The table holds 10 crystals of space group P4/mmm with their elastic constant C11 and maximum zone-centre phonon frequency without LO shift, all calculated with HSE06 using the unnamed code.

```
crystal    C11 (GPa)  max. phonon at Γ, no LO shift (cm⁻¹)
Y3Zn2Ag         95.0                                 147.7
Y3Zn2Cu         96.7                                 154.1
Y3Zn2Au        104.3                                 157.2
NbZnAu6        134.6                                 160.1
NiPd2Sn        236.2                                 217.3
NbAlCu2        209.1                                 281.9
TiAl5Ir        247.7                                 369.8
NbMoSi4        349.0                                 423.9
Al4Ni3Ru       284.2                                 430.0
InSb2BrO4      184.9                                 581.5
```

The elastic constant C11 and the maximum zone-centre phonon frequency without LO shift tend to rise together in this table, although a few rows break the pattern. One exception is TiAl5Ir: its elastic constant C11 is higher than that of InSb2BrO4 (247.7 GPa against 184.9 GPa), yet its maximum zone-centre phonon frequency without LO shift is lower (369.8 cm⁻¹ against 581.5 cm⁻¹). I split the table: the 4 crystals that contain zinc average 154.8 cm⁻¹ in maximum zone-centre phonon frequency without LO shift, the remaining ones 384.1 cm⁻¹.